**Results for crystals of space group Cm: band gaps**

The table below lists the band gaps of 10 crystals of space group Cm, calculated with revPBE in GPAW. Before these calculations, all structures were relaxed using PBEsol. The mean atomic mass is not a result of the calculations. It follows directly from the chemical formula.

| crystal | mean atomic mass (u) | band gap (eV) |
|---|---|---|
| GaInSb2 | 107 | 0.00 |
| Ta2As3P | 103 | 0.00 |
| La2Ga11In | 83 | 0.00 |
| Si4Ge5Pb | 68 | 0.00 |
| MgZnSn2O6 | 42 | 1.73 |
| ZrTi3S8 | 41 | 0.17 |
| YAlGaN3 | 38 | 2.47 |
| MgZnGe2O6 | 33 | 1.97 |
| ZrTi3O8 | 30 | 2.20 |
| MgZnSi2O6 | 24 | 3.64 |

As the band gap becomes larger, the mean atomic mass mostly becomes lower, with some exceptions. Compare MgZnSn2O6 with ZrTi3S8: MgZnSn2O6 has the larger band gap (1.73 eV against 0.17 eV) but the higher mean atomic mass (42 u against 41 u). For the 4 crystals that contain oxygen, the mean band gap comes to 2.39 eV. For all other crystals it is 0.44 eV.